The table below listed the band gap, volume per atom and estimated Vickers hardness of 10 crystals of two elements, all calculated with PBE+D3(BJ) in GPAW.

<table>
<tr><th>crystal</th><th>structure</th><th>band gap (eV)</th><th>volume per atom (Å³)</th><th>estimated Vickers hardness (GPa)</th></tr>
<tr><td>InSb</td><td>zinc blende</td><td>0.0</td><td>34.6</td><td>3.03</td></tr>
<tr><td>InAs</td><td>zinc blende</td><td>0.0</td><td>28.4</td><td>3.82</td></tr>
<tr><td>GaAs</td><td>zinc blende</td><td>0.4</td><td>23.2</td><td>6.24</td></tr>
<tr><td>InP</td><td>zinc blende</td><td>0.6</td><td>25.5</td><td>4.80</td></tr>
<tr><td>AlSb</td><td>zinc blende</td><td>1.2</td><td>29.0</td><td>4.45</td></tr>
<tr><td>AlAs</td><td>zinc blende</td><td>1.4</td><td>22.8</td><td>6.07</td></tr>
<tr><td>GaN</td><td>zinc blende</td><td>1.6</td><td>11.9</td><td>14.74</td></tr>
<tr><td>AlP</td><td>zinc blende</td><td>1.6</td><td>20.3</td><td>7.09</td></tr>
<tr><td>GaP</td><td>zinc blende</td><td>1.6</td><td>20.7</td><td>7.59</td></tr>
<tr><td>BN</td><td>wurtzite</td><td>5.2</td><td>5.9</td><td>59.39</td></tr>
</table>

Reading down the column, we found the highest estimated Vickers hardness for BN (59.39 GPa) and the lowest estimated Vickers hardness for InSb (3.03 GPa). Crystals with a higher estimated Vickers hardness mostly had a smaller volume per atom, though the tendency was not strict. For GaAs compared with AlAs, the tendency was reversed. The estimated Vickers hardness was 6.24 GPa against 6.07 GPa, while the volume per atom was 23.2 Å³ against 22.8 Å³, so GaAs had the higher estimated Vickers hardness and still the larger volume per atom. The values AlAs 6.07 GPa, GaAs 6.24 GPa, InAs 3.82 GPa showed that the estimated Vickers hardness did not simply rise or fall as one element was taken further down its group.